## Computed distance to the site's neighbours and change in volume per atom of selected point defects in crystals that contain iron

The following table summarises distance to the site's neighbours and change in volume per atom for 16 point defects in crystals that contain iron. The values were computed in UPET 0.3.1 at the PET-OMat-S level.

| crystal | crystal structure | defect | mean distance to neighbours (Å) | change in volume (%) |
|---|---|---|---|---|
| FePd | R-3m | 25% Ni | 2.657 | -4.5 |
| Ga4FeCo3 | P4/mmm | Si-doped, cell of 32 atoms | 2.432 | -0.7 |
| LiFeP | P4/nmm | Co-doped, cell of 24 atoms | 2.219 | -0.3 |
| TiFe4Si3 | P4/mmm | P-doped, cell of 32 atoms | 2.366 | -0.1 |
| MnFe2Ni5Pd4 | Pmm2 | 5% Co | 2.587 | 0.0 |
| FeTe2 | Pnnm | Bi-doped, cell of 24 atoms | 2.643 | 0.6 |
| Fe5Co | P-3m1 | 20% Cu, −0.8% biaxial strain in the (0001) plane | 2.507 | 0.7 |
| FeCoNi | I4mm | 11.1% Zn | 2.540 | 0.8 |
| VFeN2 | P-4m2 | W-doped, cell of 32 atoms | 1.950 | 1.1 |
| ZrFe2 | cubic Laves | Pt-doped, cell of 24 atoms | 2.580 | 1.3 |
| Fe3N | P6_322 | 25% B | 1.974 | 1.4 |
| Fe2PbAs2H2O10 | C2/m | 25% Pt | 2.030 | 1.4 |
| FeNi | P4/mmm | 12.5% Pt, +0.75% biaxial strain in the (001) plane | 2.569 | 2.2 |
| FeCoNiPt | Pmmm | 25% Pd | 2.661 | 2.6 |
| FeAl2O4 | spinel | Au-doped, cell of 28 atoms | 2.159 | 2.7 |
| CrFeTe2 | P3m1 | 16.7% In | 3.509 | 5.1 |

For the crystals listed, the change in volume per atom shows no clear dependence on the distance to the site's neighbours. A similar distance to the site's neighbours does not imply a similar change in volume per atom: FePd with 25% Ni and Bi-doped FeTe2, with 2.657 Å and 2.643 Å, have a change in volume per atom of -4.5 % and 0.6 %, respectively. Values of the distance to the site's neighbours range from 1.950 Å for W-doped VFeN2 to 3.509 Å for CrFeTe2 with 16.7% In.